For 6 crystals of space group C2/m, the minimum direct gaps were calculated with VASP 6.6.1 at the optB86b-vdW level. The results are given in the table. The crystal structures had been relaxed beforehand with r2SCAN+D3(BJ). The column for the mean atomic mass is given by the formula and does not depend on the calculations.

| crystal | mean atomic mass (u) | minimum direct gap (eV) |
|---|---|---|
| H4C9N2O | 9.8 | 1.449 |
| PtSn2S6 | 69.4 | 1.524 |
| InSbS | 89.5 | 1.205 |
| AsPTe3 | 97.7 | 0.492 |
| As2Te3 | 106.5 | 0.510 |
| TiGeTe6 | 110.8 | 0.353 |

The largest minimum direct gap in the table is found for PtSn2S6 (1.524 eV), and the smallest for TiGeTe6 (0.353 eV). Where the mean atomic mass is higher, the minimum direct gap is mostly smaller. PtSn2S6 goes against this: its mean atomic mass is higher than that of H4C9N2O (69.4 u against 9.8 u), yet its minimum direct gap is larger (1.524 eV against 1.449 eV). The mean minimum direct gap is 0.452 eV for the 3 crystals that contain tellurium and 1.393 eV for those that do not.